The following table reports calculated formation energy and band gap for 13 crystals of space group P4/mbm, obtained with PBE in SIESTA.

| crystal | formation energy (eV/atom) | band gap (eV) |
|---|---|---|
| SrHfO3 | -3.5474 | 3.64 |
| SrZrO3 | -3.4865 | 3.19 |
| Sr2HfTiO6 | -3.3460 | 1.91 |
| NaNbO3 | -2.5647 | 1.53 |
| LiNbO3 | -2.5415 | 1.61 |
| La2CdPd2 | -0.7707 | 0.00 |
| Ta3B2 | -0.7138 | 0.00 |
| Sc2Ni2Sn | -0.5907 | 0.00 |
| Ca3Hg2 | -0.5034 | 0.00 |
| Sr3Hg2 | -0.4642 | 0.00 |
| Tl2HCl | -0.3641 | 0.97 |
| Y3Ag2 | -0.2304 | 0.00 |
| Na3Hg2 | -0.2137 | 0.00 |

Among the crystals considered, Na3Hg2 has the highest formation energy (-0.2137 eV/atom), whereas SrHfO3 has the lowest formation energy (-3.5474 eV/atom). A larger band gap is, for most of the crystals, accompanied by a lower formation energy. This trend is not without exceptions. Tl2HCl has a larger band gap than La2CdPd2 (0.97 eV against 0.00 eV), yet its formation energy is higher (-0.3641 eV/atom against -0.7707 eV/atom). For the 5 crystals that contain oxygen, we obtain a mean formation energy of -3.0972 eV/atom, while the rest average -0.4814 eV/atom.